## Table of band gap, reflectance at 589 nm and mean nearest-neighbour distance for crystals of space group I-42m

In this exercise we work with 8 crystals of space group I-42m, whose band gap, reflectance at 589 nm and mean nearest-neighbour distance were computed at the r2SCAN level in VASP 6.6.1. Keep in mind that the mean atomic mass follows from the formula alone.

| crystal | band gap (eV) | reflectance at 589 nm (%) | mean atomic mass (u) | mean nearest-neighbour distance (Å) |
|---|---|---|---|---|
| CdCu2SiTe4 | 0.740 | 31.27 | 97.2 | 2.60 |
| Cu2HgSnSe4 | 0.000 | 28.91 | 95.3 | 2.47 |
| GaInCu2S4 | 0.608 | 25.39 | 55.0 | 2.32 |
| Cu2ZnSnSe4 | 0.000 | 24.95 | 78.4 | 2.44 |
| GaInAu2S4 | 0.000 | 24.63 | 88.3 | 2.38 |
| GaInAg2S4 | 0.855 | 21.40 | 66.1 | 2.38 |
| Zr3HfO8 | 4.693 | 15.21 | 48.3 | 2.06 |
| GaCd2AgO4 | 0.000 | 13.39 | 58.3 | 2.01 |

As a rule, though not without exceptions, a larger mean nearest-neighbour distance goes together with a higher reflectance at 589 nm in this table. Compare GaInAu2S4 with GaInCu2S4. With 2.38 Å against 2.32 Å, GaInAu2S4 has the larger mean nearest-neighbour distance, and still its reflectance at 589 nm is lower: 24.63 % against 25.39 %. Along GaInCu2S4 25.39 %, GaInAg2S4 21.40 %, GaInAu2S4 24.63 %, where one element moves down its group, the reflectance at 589 nm does not change steadily in one direction.